The table lists band gaps for 13 crystals of space group I-42m, calculated with HSE06 in VASP. Atomic positions and cells were first relaxed with r2SCAN. Mean atomic masses come from the formulas, not from the calculations.

<table>
<tr><th>crystal</th><th>mean atomic mass (u)</th><th>band gap (eV)</th></tr>
<tr><td>Cu2HgSnTe4</td><td>119.6</td><td>0.36</td></tr>
<tr><td>Cu2HgGeTe4</td><td>113.8</td><td>0.36</td></tr>
<tr><td>TlCd2AgSe4</td><td>106.6</td><td>0.68</td></tr>
<tr><td>Mg2GaCuTe4</td><td>86.5</td><td>1.88</td></tr>
<tr><td>MgIn2Se4</td><td>81.4</td><td>2.00</td></tr>
<tr><td>ZnBeSn2As4</td><td>76.4</td><td>0.82</td></tr>
<tr><td>MgGa2Se4</td><td>68.5</td><td>2.20</td></tr>
<tr><td>InCd2CuS4</td><td>66.4</td><td>1.48</td></tr>
<tr><td>MgCd3S4</td><td>61.2</td><td>2.69</td></tr>
<tr><td>MgAl2Se4</td><td>56.3</td><td>3.09</td></tr>
<tr><td>KLaZr2O6</td><td>45.6</td><td>5.26</td></tr>
<tr><td>Zn2AgBO4</td><td>39.2</td><td>2.12</td></tr>
<tr><td>KLaTi2O6</td><td>37.0</td><td>3.34</td></tr>
</table>

Where the mean atomic mass is higher, the band gap is usually smaller. Compare Mg2GaCuTe4 and ZnBeSn2As4: the mean atomic mass is higher for Mg2GaCuTe4 (86.5 u, against 76.4 u), but the band gap is larger (1.88 eV, against 0.82 eV). Mean band gap: 3.57 eV for the 3 crystals that contain oxygen, 1.56 eV for the rest.